## Table of shear modulus and volume per atom for crystals that contain gallium

The table below lists the shear modulus and volume per atom of 15 crystals that contain gallium, which I calculated with PBEsol in the unnamed plane-wave code.

```
crystal      structure  shear modulus (GPa)  volume per atom (Å³)
AlGaBi2           P3m1                21.48                 31.85
AlGa2In2Sb5        R3m                24.39                 31.09
AlGaCuAgTe4        I-4                20.84                 28.29
Ga2HgSe2          C2/m                11.00                 26.32
GaInAs2          P-4m2                32.44                 25.35
Ga2InAs3        P6_3mc                34.17                 24.47
AlGa2Ag3Se6         C2                18.09                 24.21
Ga3CuP2Te2       P-4m2                35.68                 23.24
GaAlAs2           P3m1                40.07                 22.75
Ga3As2P           Imm2                46.34                 21.76
Ga5InP6             Cm                48.38                 20.92
AlGa5As3PN2         Pm                46.70                 18.01
TiGaAgRu         I-4m2                34.32                 14.75
Sc3GaIn2N6        P3m1                44.30                 14.00
Ta2GaC             R3m               127.86                 13.95
```

The volume per atom and the shear modulus mostly move in opposite directions in this table: a larger volume per atom usually goes with a lower shear modulus. For AlGaBi2 and Ga2HgSe2, the trend is reversed: AlGaBi2 has the larger volume per atom of the two (31.85 Å³ and 26.32 Å³), but the shear modulus of AlGaBi2 (21.48 GPa) is higher than that of Ga2HgSe2 (11.00 GPa).